# Crystals that contain indium and their calculated band gaps

Calculations with HSE06 in VASP supply the band gaps of 8 crystals that contain indium, and these values make up the table below. The geometries were not optimized anew: they had been relaxed beforehand with r2SCAN. The mean atomic mass in the table is not a result of the calculations. It follows directly from the chemical formula.

| crystal | structure | mean atomic mass (u) | band gap (eV) |
|---|---|---|---|
| Sc2AlInN4 | Cm | 36.0 | 2.46 |
| GaInBP3 | Imm2 | 48.0 | 1.17 |
| AlGa2InAs4 | Amm2 | 72.6 | 1.20 |
| In2AsP | Imm2 | 83.9 | 0.00 |
| In2AsP | Pm | 83.9 | 0.90 |
| ZnInAsTe | R3m | 95.7 | 0.96 |
| InGe2SbTe5 | Cm | 113.3 | 0.48 |
| In2BiAs | P-4m2 | 128.4 | 0.00 |

The mean atomic mass and the band gap tend to move in opposite directions: where the mean atomic mass is higher, the band gap is mostly smaller. Consider, as a counterexample, ZnInAsTe and In2AsP (Imm2). The mean atomic mass is 95.7 u for ZnInAsTe and 83.9 u for In2AsP (Imm2), whereas the band gap is 0.96 eV and 0.00 eV, so the band gap of ZnInAsTe is larger despite its higher mean atomic mass. Grouping the table, we obtain a mean band gap of 0.61 eV for the 5 crystals that contain arsenic and of 1.37 eV for all others.